Calculations with PBE in the unnamed code were carried out for 11 crystals that contain silicon, and the resulting volume per atom and density of states near the Fermi level are collected in the table. The column with the mean atomic mass is derived from the formula, not from the calculated results.

```
crystal      structure  mean atomic mass (u)  volume per atom (Å³)  DOS within 0.2 eV of the Fermi level (states/eV per atom)
NbSiO4            Cmmm                    31                   9.9                                                      0.209
CoNi3Si4            R3                    43                  11.3                                                      0.302
Ni4Si3Sn            R3                    55                  13.0                                                      0.451
Mo2SiC            R-3m                    58                  13.0                                                      0.755
W2MoSi6           C2/m                    70                  13.6                                                      0.089
Zn3Ag3Si2         Pmm2                    72                  16.3                                                      0.353
PdRu3Si2Ge2         Pm                    76                  14.6                                                      0.440
TaSiGe            I4mm                    94                  15.6                                                      0.283
SiSn3              R3m                    96                  32.2                                                      0.084
NbReSi           P-62m                   102                  15.0                                                      0.703
Pt2SiGe           Pmm2                   123                  17.4                                                      0.541
```

On the whole, volume per atom increases along with mean atomic mass: where the mean atomic mass is higher, the volume per atom is usually larger too. An exception is found for NbReSi and Zn3Ag3Si2: NbReSi has the higher mean atomic mass of the two (102 u against 72 u), yet its volume per atom is smaller (15.0 Å³ against 16.3 Å³). Of all entries, SiSn3 has the largest volume per atom, at 32.2 Å³, while NbSiO4 has the smallest volume per atom, at 9.9 Å³.